Density and volume per atom across crystals of two elements

What follows are the calculated density and volume per atom of 9 crystals of two elements. The method was MEAM, and the program was LAMMPS 22 Jul 2025. The mean atomic mass needs no simulation. Each formula determines it.

```
crystal           density (g/cm³)  mean atomic mass (u)  volume per atom (Å³)
Li5Mg3 (Cmmm)                1.11                    13                  20.0
MgAl (Fd-3m)                 2.14                    26                  19.9
Al6Co (I4/mmm)               3.47                    32                  15.1
CaMg (Imma)                  1.70                    32                  31.4
TiAl (P3m1)                  3.65                    37                  17.0
AlNi (Pmmn)                  5.81                    43                  12.3
Co3Pd (R-3m)                 9.68                    71                  12.1
NiPd (CsCl type)            10.48                    83                  13.1
NiPt3 (C2/c)                18.94                   161                  14.1
```

CaMg has the largest volume per atom in the table. The smallest belongs to Co3Pd. Look down the table, and a pattern appears. A higher density generally goes with a smaller volume per atom. NiPt3 and AlNi break the pattern. The density of NiPt3, 18.94 g/cm³, is higher than the 5.81 g/cm³ of AlNi. Even so, its volume per atom is larger: 14.1 Å³ against 12.3 Å³. At first sight, NiPt3 should be the lighter material, since its atoms have more space. It is denser all the same. Its atoms are simply heavier, at 161 u on average compared with 43 u for AlNi. That difference in mass is the whole story. Among the crystals, 3 contain magnesium. Their mean volume per atom is 23.8 Å³, compared with 13.9 Å³ for the others.